## Crystals that contain silicon: Debye temperature, mean nearest-neighbour distance, longitudinal speed of sound and estimated Vickers hardness

All values in the following table come from GFN1-xTB calculations in tblite and give the Debye temperature, mean nearest-neighbour distance, longitudinal speed of sound and estimated Vickers hardness of 14 crystals that contain silicon.

```
crystal       structure  elastic Debye temperature (K)  mean nearest-neighbour distance (Å)  longitudinal speed of sound (km/s)  estimated Vickers hardness (GPa)
Si5Ge5Sn2          P3m1                            289                                2.471                               4.965                               4.0
Si7GeSn4             Cm                            298                                2.457                               5.185                               4.2
Si5Sn            Cmc2_1                            364                                2.419                               6.207                               4.4
Si2Ge3Sn           P3m1                            301                                2.479                               4.986                               4.6
Si3Ge2Sn           Imm2                            325                                2.462                               5.429                               4.8
Si2Ge2Sn             Cm                            312                                2.463                               5.204                               4.8
Si2Ge3Sn             Cc                            317                                2.469                               5.204                               5.1
Si4Ge5Sn             Cm                            339                                2.461                               5.443                               5.4
SiGe              P-6m2                            375                                2.455                               5.899                               5.6
Si3Ge5            P-43m                            356                                2.473                               5.593                               5.7
SiGe                 Pm                            378                                2.446                               5.938                               5.8
Si5Sn            P2_1/m                            414                                2.422                               6.614                               5.9
Si7GeSnC7          P3m1                            698                                1.969                               8.746                              14.1
Si3Ge5Sn2C10         C2                            635                                1.961                               7.626                              16.2
```

Of all the crystals in the table, Si2Ge3Sn (P3m1) has the largest mean nearest-neighbour distance at 2.479 Å, while Si3Ge5Sn2C10 has the smallest at 1.961 Å. There is a general tendency for the longitudinal speed of sound to be lower in crystals whose mean nearest-neighbour distance is larger, with some exceptions. The tendency does not hold for Si3Ge5 and Si7GeSn4. Although the mean nearest-neighbour distance of Si3Ge5 is larger (2.473 Å against 2.457 Å), its longitudinal speed of sound is higher than that of Si7GeSn4 (5.593 km/s against 5.185 km/s).